# Formation energy and Fermi velocity of crystals that contain gallium

Here we report the formation energy and Fermi velocity for 6 crystals that contain gallium, all calculated with rev-vdW-DF2 using VASP 6.6.1.

| crystal | structure | formation energy (eV/atom) | mean Fermi velocity (×10⁵ m/s) |
|---|---|---|---|
| GaInAgPt | F-43m | −0.05 | 8.869 |
| TiGa3 | I4/mmm | −0.38 | 5.456 |
| KGaO2 | P4/mmm | −1.49 | 3.000 |
| GaSb | P4/nmm | 0.13 | 8.577 |
| Sc2AlGa | P4/mmm | −0.53 | 3.835 |
| GaInPI | P4mm | −0.04 | 6.486 |

At 0.13 eV/atom, the formation energy of GaSb is the highest in the table. KGaO2 sits at the other end with −1.49 eV/atom. The formation energy and the Fermi velocity tend to rise together: a higher formation energy usually comes with a higher Fermi velocity. The tendency does not hold for GaSb and GaInAgPt. Although GaSb has a higher formation energy (0.13 eV/atom, against −0.05 eV/atom for GaInAgPt), its Fermi velocity of 8.577 ×10⁵ m/s is lower than the 8.869 ×10⁵ m/s of GaInAgPt.